# Calculated density and mean nearest-neighbour distance of crystals of space group Pmmm

We calculate the density and mean nearest-neighbour distance of 11 crystals of space group Pmmm with EAM, using LAMMPS, and collect the results in the table below. The column with the mean atomic mass follows from the formula and does not depend on the calculations.

```
crystal        density (g/cm³)  mean atomic mass (u)  mean nearest-neighbour distance (Å)
Al7Cu                    3.259                  31.6                               2.7646
FeCo3                    8.600                  58.2                               2.4984
Fe3Co4Ni5                8.635                  58.1                               2.5046
CoCu3                    8.891                  62.4                               2.5233
Fe2CoNi2Pd2Pt           11.496                  87.0                               2.5769
Fe2CoAu                 11.918                  91.9                               2.5437
Fe3CoNi5Pt3             12.943                  92.1                               2.5085
CoNi8Pt3                13.411                  92.8                               2.5286
WMo                     14.634                 139.9                               2.7351
AgAu7                   18.246                 185.8                               2.8641
Re7W                    20.666                 185.9                               2.7352
```

The density ranges from 3.259 g/cm³ for Al7Cu up to 20.666 g/cm³ for Re7W. You can see a tendency for the mean atomic mass to be higher where the density is higher. The tendency breaks for Fe3Co4Ni5 and FeCo3. With 8.635 g/cm³ against 8.600 g/cm³, the density of Fe3Co4Ni5 is higher, yet its mean atomic mass (58.1 u) is lower than that of FeCo3 (58.2 u). To get the density, divide the mean atomic mass (in u) by the volume per atom (in Å³) and multiply the result by 1.6605. This gives g/cm³.